Each row is one of 11 point defects in crystals that contain rhenium, and the columns give its density of states near the Fermi level and distance to the site's neighbours as calculated with PBE using the unnamed plane-wave code.

```
crystal     crystal structure                      defect  DOS within 0.4 eV of the Fermi level (states/eV per atom)  mean distance to neighbours (Å)
ReMoO6                   P4mm   V-doped, cell of 32 atoms                                                       0.17                            1.920
ReB2                 P6_3/mmc   W-doped, cell of 24 atoms                                                       0.24                            2.273
Re2C                 P6_3/mmc   S-doped, cell of 24 atoms                                                       0.29                            2.275
Sr2MgReO6               Fm-3m   F-doped, cell of 40 atoms                                                       0.33                            2.075
ReMoTe2S2                Imm2  Nb-doped, cell of 24 atoms                                                       0.47                            2.394
HgReO3       cubic perovskite  Ga-doped, cell of 40 atoms                                                       0.51                            2.015
NbReSi                  P-62m  Ge-doped, cell of 27 atoms                                                       0.51                            2.582
ScTaNb2Re2               Imm2                    8.33% Zr                                                       0.56                            2.734
TaRe                     Cmmm  Ag-doped, cell of 32 atoms                                                       0.56                            2.838
FeReAs                  P-62m  Ge-doped, cell of 27 atoms                                                       0.83                            2.286
Pd3Ru3Re2                C2/m  Fe-doped, cell of 32 atoms                                                       1.09                            2.724
```

Compare the distance to the site's neighbours and density of states near the Fermi level columns: a larger distance to the site's neighbours tends to go with a higher density of states near the Fermi level. Ga-doped HgReO3 and S-doped Re2C break the rule: S-doped Re2C has a larger distance to the site's neighbours (2.275 Å against 2.015 Å) and still a lower density of states near the Fermi level (0.29 states/eV per atom against 0.51 states/eV per atom). A similar distance to the site's neighbours does not mean a similar density of states near the Fermi level. W-doped ReB2 and Ge-doped FeReAs have a distance to the site's neighbours of 2.273 Å and 2.286 Å, but a density of states near the Fermi level of 0.24 states/eV per atom and 0.83 states/eV per atom. The density of states near the Fermi level ranges from 0.17 states/eV per atom for V-doped ReMoO6 up to 1.09 states/eV per atom for Fe-doped Pd3Ru3Re2.